Calculated effective electron mass, minimum direct gap and density of crystals of space group P-62m

For this report, the effective electron mass, minimum direct gap and density of 8 crystals of space group P-62m were calculated with PBE using GPAW, and the results are collected in the following table.

```
crystal	electron mass (mₑ)	minimum direct gap (eV)	density (g/cm³)
LiO	0.80	2.805	2.2
K5NaSe3	0.27	1.190	2.3
KO	0.87	2.187	2.4
NaO	0.74	2.259	2.5
Rb5NaSe3	0.27	1.084	3.0
CaLiAs	0.28	1.268	3.2
Rb5AgSe3	0.26	0.951	3.3
Ba2NaLiBi2	0.08	0.432	5.6
```

The two ends of the range of density are Ba2NaLiBi2, with the highest density of 5.6 g/cm³, and LiO, with the lowest density of 2.2 g/cm³. There is a tendency in the table for a larger minimum direct gap to go together with a lower density, even if not every crystal fits it.

NaO does not follow this trend, however: its minimum direct gap is larger than that of K5NaSe3 (2.259 eV against 1.190 eV), yet its density, 2.5 g/cm³, is higher than the 2.3 g/cm³ of K5NaSe3. If the table is split into the 3 crystals that contain oxygen and the others, the mean density is 2.4 g/cm³ for the first group and 3.5 g/cm³ for the second.